Listed below are 7 point defects in crystals that contain silicon with their defect formation energy, outward shift of the neighbours and maximum shift of a host atom, as calculated with SevenNet-0 in SevenNet.

| crystal | crystal structure | defect | defect formation energy (eV) | mean outward shift of neighbours (Å) | max. shift of a host atom (Å) |
|---|---|---|---|---|---|
| CoNi3Si8 | I4/mmm | Ni-on-Si antisite, cell of 24 atoms | -0.8 | 0.177 | 0.3 |
| Si2GeSn3N8 | Pm | N vacancy (site 4 of 8), cell of 27 atoms | 1.0 | 0.962 | 1.0 |
| NaAlSi | P4/nmm | Na-on-Al antisite, cell of 24 atoms | 1.3 | 0.200 | 0.2 |
| Si5Ge | P3m1 | Si vacancy (site 7 of 10), cell of 35 atoms | 2.3 | -0.172 | 0.2 |
| Si3Ge3N8 | R-3m | N vacancy (next to 3 Ge and 1 Si), cell of 27 atoms | 2.6 | -0.037 | 0.1 |
| CeCu2Si2 | I4/mmm | Ce vacancy, cell of 24 atoms | 3.7 | -0.022 | 0.1 |
| SiC | P6_3mc | C-on-Si antisite (site 1 of 2), +4.5% biaxial strain in the (0001) plane, cell of 32 atoms | 5.4 | -0.224 | 0.2 |

The table showed a tendency for crystals of larger outward shift of the neighbours to have a lower defect formation energy. Not every crystal followed this tendency. The Ce vacancy in CeCu2Si2, with an outward shift of the neighbours of -0.022 Å, had a larger outward shift of the neighbours than the Si vacancy in Si5Ge (-0.172 Å), yet its defect formation energy of 3.7 eV was higher than the 2.3 eV of the Si vacancy in Si5Ge. Of the crystals listed, the N vacancy in Si2GeSn3N8 had the largest outward shift of the neighbours, 0.962 Å, and the C-on-Si antisite in SiC had the smallest outward shift of the neighbours, -0.224 Å.

All defects were neutral. Their energies referred to atoms exchanged with the pure elements.